On the density of states near the Fermi level, change in volume per atom and distance to the site's neighbours of point defects in crystals that contain tantalum

For 8 point defects in crystals that contain tantalum, the table gives the density of states near the Fermi level, change in volume per atom and distance to the site's neighbours as calculated with PBE in VASP 6.6.1.

```json
[
  {"crystal": "HfTa2NbC4", "crystal structure": "Cmmm", "defect": "25% Zr", "DOS within 0.4 eV of the Fermi level (states/eV per atom)": 0.30, "change in volume (%)": 1.85, "mean distance to neighbours (Å)": 2.31},
  {"crystal": "TaNb2CN2", "crystal structure": "Immm", "defect": "25% Hf", "DOS within 0.4 eV of the Fermi level (states/eV per atom)": 0.38, "change in volume (%)": 1.64, "mean distance to neighbours (Å)": 2.23},
  {"crystal": "Sr2TiTaO6", "crystal structure": "P4/mmm", "defect": "Sn-doped, cell of 40 atoms", "DOS within 0.4 eV of the Fermi level (states/eV per atom)": 0.23, "change in volume (%)": 1.56, "mean distance to neighbours (Å)": 2.05},
  {"crystal": "Ta3CN2", "crystal structure": "R32", "defect": "B-doped, cell of 24 atoms", "DOS within 0.4 eV of the Fermi level (states/eV per atom)": 0.54, "change in volume (%)": 1.46, "mean distance to neighbours (Å)": 2.27},
  {"crystal": "TaNbC", "crystal structure": "P3m1", "defect": "Zr-doped, cell of 27 atoms", "DOS within 0.4 eV of the Fermi level (states/eV per atom)": 0.41, "change in volume (%)": 0.98, "mean distance to neighbours (Å)": 2.27},
  {"crystal": "TaMoN2", "crystal structure": "Pmm2", "defect": "6.25% O", "DOS within 0.4 eV of the Fermi level (states/eV per atom)": 0.43, "change in volume (%)": 0.57, "mean distance to neighbours (Å)": 2.28},
  {"crystal": "Ta2W3N5", "crystal structure": "P-6m2", "defect": "Nb-doped, cell of 40 atoms", "DOS within 0.4 eV of the Fermi level (states/eV per atom)": 0.39, "change in volume (%)": 0.21, "mean distance to neighbours (Å)": 2.25},
  {"crystal": "Ta", "crystal structure": "bcc", "defect": "3.12% Mo", "DOS within 0.4 eV of the Fermi level (states/eV per atom)": 1.25, "change in volume (%)": -0.34, "mean distance to neighbours (Å)": 2.82}
]
```

The change in volume per atom ranges from -0.34 % for Ta with 3.12% Mo to 1.85 % for HfTa2NbC4 with 25% Zr. A larger change in volume per atom is, for the most part, accompanied by a lower density of states near the Fermi level. Compare B-doped Ta3CN2 and Nb-doped Ta2W3N5: the first has the larger change in volume per atom, 1.46 % against 0.21 %, but its density of states near the Fermi level is higher, 0.54 states/eV per atom against 0.39 states/eV per atom. A mean change in volume per atom of 1.48 % is found for the 4 crystals that contain carbon, compared with 0.50 % for the rest.